Here we collect calculated transverse speed of sound and Poisson's ratio for 10 crystals of space group P1. The calculations used MACE-MPA-0+D3(BJ) and were run in MACE 0.3.16. Keep in mind that the mean atomic mass is taken from the formula and is not an outcome of the calculations. Keep in mind that these calculations say nothing about whether each crystal can be made. Some of them are known only from calculations.

| crystal | transverse speed of sound (km/s) | mean atomic mass (u) | Poisson's ratio |
|---|---|---|---|
| NaCa2LiSi2H2O8 | 4.1 | 19 | 0.253 |
| ZrTiSi2N4O2 | 3.7 | 28 | 0.297 |
| YScSiGeO7 | 3.6 | 32 | 0.325 |
| Be2SiGeAs3P | 3.3 | 47 | 0.284 |
| AlIn7O12 | 3.2 | 51 | 0.313 |
| Al4Ga2SbAs3P2 | 3.0 | 55 | 0.309 |
| Al4Ga2Sb3AsP2 | 2.8 | 62 | 0.305 |
| Hf4As2BrClO4 | 2.2 | 87 | 0.345 |
| Ge2SnS4O2 | 2.0 | 47 | 0.293 |
| Hg2GeSnAsP3 | 1.7 | 95 | 0.382 |

- Of all the crystals listed, Hg2GeSnAsP3 has the highest Poisson's ratio, at 0.382. The lowest value belongs to NaCa2LiSi2H2O8, at 0.253.
- The Poisson's ratio and the mean atomic mass tend to go together in this table: a higher Poisson's ratio usually comes with a higher mean atomic mass.
- The trend does not hold for YScSiGeO7 and Al4Ga2Sb3AsP2. The Poisson's ratio is 0.325 for YScSiGeO7 and 0.305 for Al4Ga2Sb3AsP2, while the mean atomic mass is 32 u and 62 u respectively, so the mean atomic mass of YScSiGeO7 is lower.
- The mean Poisson's ratio is 0.290 for the 4 crystals that contain silicon and 0.325 for all others.